Worked example: maximum atomic spin moment and surface energy of films with (010) faces

The table below lists the maximum atomic spin moment and surface energy of 8 films with (010) faces, all calculated with LDA in Quantum ESPRESSO 7.5.

```
crystal         crystal structure    film  max. spin moment of an atom (μB)  surface energy (J/m²)
Li2CuO2(010)                 Immm   5.4 Å                              0.53                    0.8
FeNiB2(010)                  Amm2   8.4 Å                              1.42                    3.5
MnNiP(010)                   Pnma   6.9 Å                              2.17                    2.4
Fe2Co(010)                   Cmmm  11.8 Å                              2.68                    2.9
Fe3CoNiPd(010)               Amm2   3.6 Å                              2.81                    2.7
MnCoSi(010)                  Pnma   5.3 Å                              2.84                    3.0
Mn3SeS2(010)                 Immm   7.3 Å                              3.47                    0.6
V2Mn2O7(010)                 C2/m   8.5 Å                              3.52                    0.9
```

For these crystals, the maximum atomic spin moment and the surface energy do not appear to be related in any clear way. The 4 crystals that contain manganese have a mean maximum atomic spin moment of 3.00 μB, while the rest have a mean of 1.86 μB. The maximum atomic spin moment ranges from 0.53 μB for Li2CuO2(010) up to 3.52 μB for V2Mn2O7(010).